Calculated estimated Vickers hardness and density for crystals that contain tin

The following estimated Vickers hardness and density values were obtained from SevenNet 0.13.0 calculations with SevenNet-l3i5. The set comprised 7 crystals that contain tin.

```
crystal            estimated Vickers hardness (GPa)  density (g/cm³)
SiGeSnN4 (P2_1/m)                                 8              4.9
Si11Sn (P3m1)                                     6              2.7
Si5Sn3 (Pm)                                       4              4.0
SiGe2Sn (P-4m2)                                   4              4.8
SiGe3Sn2 (Cm)                                     3              5.0
SiGeSn2 (R3m)                                     3              5.0
GeSn (Pmma)                                       2              5.4
```

The density ranged from 2.7 g/cm³ for Si11Sn to 5.4 g/cm³ for GeSn. In most cases, the crystals with the higher estimated Vickers hardness showed the lower density. SiGeSnN4 and Si5Sn3 went against this trend. SiGeSnN4 had the higher estimated Vickers hardness of the two (8 GPa against 4 GPa), yet its density was higher: 4.9 g/cm³ against 4.0 g/cm³.